### Computed shear modulus and elastic constant C33 for crystals of four elements

For 8 crystals of four elements, the shear modulus and elastic constant C33 given below were calculated at the PBEsol level using the unnamed code.

| crystal | shear modulus (GPa) | C33 (GPa) |
|---|---|---|
| CrMo3C2N2 (P-6m2) | 251.49 | 866 |
| ZrHf2CN2 (P-3m1) | 180.58 | 467 |
| TaAlCoRh (P4mm) | 104.50 | 336 |
| Ba2HfNbO6 (P4/mmm) | 99.26 | 341 |
| AlGaAu2O4 (R-3m) | 66.33 | 481 |
| SrZrTi2O6 (P4/mmm) | 61.50 | 377 |
| Ga4SbAs2P (P3m1) | 38.04 | 146 |
| Zn5CdTe3Se3 (P3m1) | 20.65 | 105 |

Of all entries, the shear modulus is highest for CrMo3C2N2, at 251.49 GPa, and lowest for Zn5CdTe3Se3, at 20.65 GPa. The table shows a tendency for elastic constant C33 and shear modulus to increase together: where the elastic constant C33 is higher, the shear modulus is mostly higher. AlGaAu2O4 and TaAlCoRh run against this tendency. The elastic constant C33 of AlGaAu2O4 is higher (481 GPa against 336 GPa), yet its shear modulus is lower (66.33 GPa against 104.50 GPa).